Below you find the mean nearest-neighbour distance and formation energy of 14 crystals of space group P6_3/mmc. None of these values were measured. They were calculated with PBEsol in VASP.

```json
[
  {"crystal": "RbScO2", "mean nearest-neighbour distance (Å)": 2.239, "formation energy (eV/atom)": -2.500},
  {"crystal": "KSmO2", "mean nearest-neighbour distance (Å)": 2.362, "formation energy (eV/atom)": -2.336},
  {"crystal": "LaZnPt2", "mean nearest-neighbour distance (Å)": 2.737, "formation energy (eV/atom)": -0.912},
  {"crystal": "HfNi2Sb", "mean nearest-neighbour distance (Å)": 2.561, "formation energy (eV/atom)": -0.584},
  {"crystal": "InHgS2", "mean nearest-neighbour distance (Å)": 2.712, "formation energy (eV/atom)": -0.334},
  {"crystal": "Zr2RuSi", "mean nearest-neighbour distance (Å)": 2.710, "formation energy (eV/atom)": -0.274},
  {"crystal": "Ni3Sn", "mean nearest-neighbour distance (Å)": 2.532, "formation energy (eV/atom)": -0.235},
  {"crystal": "LiCdSn", "mean nearest-neighbour distance (Å)": 2.942, "formation energy (eV/atom)": -0.192},
  {"crystal": "Mn2Mo", "mean nearest-neighbour distance (Å)": 2.429, "formation energy (eV/atom)": -0.123},
  {"crystal": "Co3Ni", "mean nearest-neighbour distance (Å)": 2.435, "formation energy (eV/atom)": -0.022},
  {"crystal": "Li2SiPb", "mean nearest-neighbour distance (Å)": 2.794, "formation energy (eV/atom)": 0.078},
  {"crystal": "Nb2Hg", "mean nearest-neighbour distance (Å)": 2.760, "formation energy (eV/atom)": 0.172},
  {"crystal": "MgAgN", "mean nearest-neighbour distance (Å)": 2.286, "formation energy (eV/atom)": 0.193},
  {"crystal": "LiC", "mean nearest-neighbour distance (Å)": 1.960, "formation energy (eV/atom)": 2.126}
]
```

The mean nearest-neighbour distance is largest for LiCdSn. Its value is 2.942 Å. The mean nearest-neighbour distance is smallest for LiC. Its value is 1.960 Å. Sorting the crystals by mean nearest-neighbour distance does not sort them by formation energy. No clear link between the two appears here.